# Results for films that contain cobalt: density of states near the Fermi level and maximum atomic spin moment

The table below lists density of states near the Fermi level and maximum atomic spin moment for 11 films that contain cobalt, all calculated with PBEsol in SIESTA 5.4.2. The geometries were taken as relaxed with PBE, a different method from the one used for these results.

<table>
<tr><th>crystal</th><th>crystal structure</th><th>film</th><th>DOS within 0.2 eV of the Fermi level (states/eV per atom)</th><th>max. spin moment of an atom (μB)</th></tr>
<tr><td>MnFeCo2(010)</td><td>Immm</td><td>6.1 Å</td><td>1.043</td><td>3.50</td></tr>
<tr><td>Fe2Co(001)</td><td>–</td><td>12 Å, Fe at the surface</td><td>0.772</td><td>2.77</td></tr>
<tr><td>BeCo(110)</td><td>CsCl type</td><td>9.2 Å</td><td>1.080</td><td>0.89</td></tr>
<tr><td>CoNi3B2(110)</td><td>Fmm2</td><td>7.3 Å</td><td>0.943</td><td>1.10</td></tr>
<tr><td>CoCuAuPt(110)</td><td>Pmm2</td><td>8.9 Å</td><td>0.908</td><td>1.99</td></tr>
<tr><td>AlCoCu(110)</td><td>half-Heusler</td><td>3.9 Å</td><td>1.026</td><td>1.11</td></tr>
<tr><td>Al2CoNi(110)</td><td>P4/mmm</td><td>4.1 Å</td><td>0.818</td><td>0.00</td></tr>
<tr><td>Fe2CoCu(110)</td><td>Pmmm</td><td>4.2 Å</td><td>1.155</td><td>2.79</td></tr>
<tr><td>CoNiCu(110)</td><td>I4mm</td><td>5.3 Å</td><td>1.291</td><td>1.90</td></tr>
<tr><td>Co2PdPt(110)</td><td>Pmmm</td><td>8.7 Å</td><td>1.278</td><td>1.96</td></tr>
<tr><td>CoRh(10-10)</td><td>R-3m</td><td>6.1 Å</td><td>1.641</td><td>2.05</td></tr>
</table>

Knowing the maximum atomic spin moment of a crystal here tells you little about its density of states near the Fermi level.